Computed density of states near the Fermi level, maximum shift of a host atom and outward shift of the neighbours of germanium vacancies

I calculated density of states near the Fermi level, maximum shift of a host atom and outward shift of the neighbours for 19 germanium vacancies with PBE, using VASP 6.6.1. The results are collected in the table below.

```
crystal     crystal structure                                                     defect  DOS within 0.4 eV of the Fermi level (states/eV per atom)  max. shift of a host atom (Å)  mean outward shift of neighbours (Å)
SnGeSiC                  P3m1                               Ge vacancy, cell of 35 atoms                                                       0.15                          0.369                                 -0.33
SiGe4Sn3                 P3m1                 Ge vacancy (site 2 of 4), cell of 31 atoms                                                       0.23                          0.279                                 -0.25
Si2GeSnC2                P3m1                               Ge vacancy, cell of 23 atoms                                                       0.18                          0.483                                 -0.44
Ti4Si3Ge                 Fmmm                               Ge vacancy, cell of 31 atoms                                                       0.73                          0.102                                 -0.06
Si4Ge3Sn                 P3m1                Ge vacancy (next to 4 Ge), cell of 31 atoms                                                       0.16                          0.284                                 -0.15
Si4GeC3                  Amm2                               Ge vacancy, cell of 31 atoms                                                       0.11                          0.454                                 -0.28
WSiGe                    I4mm                               Ge vacancy, cell of 26 atoms                                                       0.35                          0.235                                 -0.04
Si4Ge2SnC3               P3m1                 Ge vacancy (4-fold site), cell of 29 atoms                                                       0.16                          0.478                                 -0.41
SiGeSn                   P3m1       Ge vacancy (next to 1 Ge and 3 Sn), cell of 23 atoms                                                       0.25                          0.300                                 -0.24
Si2GeC                   P3m1                 Ge vacancy (site 1 of 3), cell of 35 atoms                                                       0.18                          0.472                                 -0.40
SiGe2Sn                  P3m1                 Ge vacancy (site 2 of 4), cell of 31 atoms                                                       0.22                          0.301                                 -0.25
Pt4SiGe                  Cmmm                               Ge vacancy, cell of 23 atoms                                                       0.35                          0.088                                 -0.09
Si4Ge6SnPb                 Pm                 Ge vacancy (site 6 of 6), cell of 23 atoms                                                       0.24                          0.640                                 -0.28
GePb              zinc blende                               Ge vacancy, cell of 31 atoms                                                       0.37                          0.454                                 -0.45
Pt4Si3Ge3               P-6m2                 Ge vacancy (7-fold site), cell of 29 atoms                                                       0.33                          0.173                                 -0.13
MnCo2Ge               Heusler                               Ge vacancy, cell of 31 atoms                                                       0.53                          0.050                                 -0.02
Si2Ge3Sn                 P3m1                Ge vacancy (next to 4 Si), cell of 23 atoms                                                       0.23                          2.067                                 -0.62
Si3Ge4Sn                  R3m                 Ge vacancy (site 3 of 4), cell of 31 atoms                                                       0.22                          2.280                                 -0.56
WMo3Si4Ge4               P4mm  Ge vacancy (next to 5 Ge, 4 Mo and 1 W), cell of 23 atoms                                                       0.41                          0.193                                 -0.06
```

- On the whole, a larger maximum shift of a host atom goes with a smaller outward shift of the neighbours in this table.
- An exception is the Ge vacancy in Si4Ge6SnPb: its maximum shift of a host atom (0.640 Å) is larger than that of the Ge vacancy in GePb (0.454 Å), yet its outward shift of the neighbours (-0.28 Å) is larger than that of the Ge vacancy in GePb (-0.45 Å).
- Among the entries, 10 crystals contain tin. Their mean outward shift of the neighbours comes to -0.35 Å, while the remaining crystals give -0.17 Å.